### Minimum direct gap and effective electron mass of crystals of space group Cm

For 10 crystals of space group Cm I calculated the minimum direct gap and effective electron mass with PBE+D3, using SIESTA. The results are in the table below. All structures come from an earlier relaxation with PBE+D3(BJ).

| crystal | minimum direct gap (eV) | electron mass (mₑ) |
|---|---|---|
| MgSn3O4 | 1.325 | 0.386 |
| Ga6SeS5 | 1.373 | 0.173 |
| GaIn3S4 | 0.899 | 0.156 |
| Ge2AsP | 0.384 | 0.132 |
| Ga5InSe4S2 | 0.911 | 0.129 |
| Ga3In3Se4S2 | 0.651 | 0.112 |
| Ga3InSe4 | 0.628 | 0.096 |
| Ga5In3Se8 | 0.586 | 0.091 |
| GaIn3Se4 | 0.358 | 0.074 |
| GaIn5Se6 | 0.354 | 0.068 |

Minimum direct gap ranges from 0.354 eV for GaIn5Se6 up to 1.373 eV for Ga6SeS5. As a rule, the larger the effective electron mass, the larger the minimum direct gap, although the trend is not strict. Ge2AsP does not fit the trend. Compared with Ga3In3Se4S2, its effective electron mass is larger (0.132 mₑ against 0.112 mₑ), while its minimum direct gap is smaller (0.384 eV against 0.651 eV).